Crystals of three elements, computed Poisson's ratio and shear modulus

The table below lists the Poisson's ratio and shear modulus of 10 crystals of three elements, calculated with SevenNet-l3i5 in SevenNet 0.13.0. Unlike the other columns, the mean atomic mass is not obtained from the calculations but from the composition.

```
crystal                    mean atomic mass (u)  Poisson's ratio  shear modulus (GPa)
AlBP2 (P-4m2)                              24.9            0.315                   59
AlCuO2 (R-3m)                              30.6            0.315                   72
Al4AsP3 (Amm2)                             34.5            0.297                   38
BaRuO3 (cubic perovskite)                  57.3            0.321                   67
TaNb3N4 (P2_1/m)                           64.5            0.343                   98
Hf2GeN4 (P2_1/m)                           69.4            0.354                   40
Al7GaAu4 (P-43m)                           87.2            0.412                   18
HfWN2 (P-6m2)                              97.6            0.375                  102
Cd4Te3Se (P-43m)                          113.9            0.346                   12
Hg5Te4S (R3m)                             154.5            0.347                   12
```

There is a general tendency for the Poisson's ratio to be higher in crystals whose mean atomic mass is higher. Comparing Hg5Te4S with Al7GaAu4 gives a counterexample. The mean atomic mass is higher for Hg5Te4S (154.5 u against 87.2 u), while the Poisson's ratio is lower (0.347 against 0.412). The comparison of Cd4Te3Se with Hf2GeN4 gives one more exception. Cd4Te3Se has the higher mean atomic mass (113.9 u, against 69.4 u for Hf2GeN4), while its Poisson's ratio of 0.346 is nonetheless lower than the 0.354 found for Hf2GeN4. The Poisson's ratio ranges from 0.297 for Al4AsP3 to 0.412 for Al7GaAu4.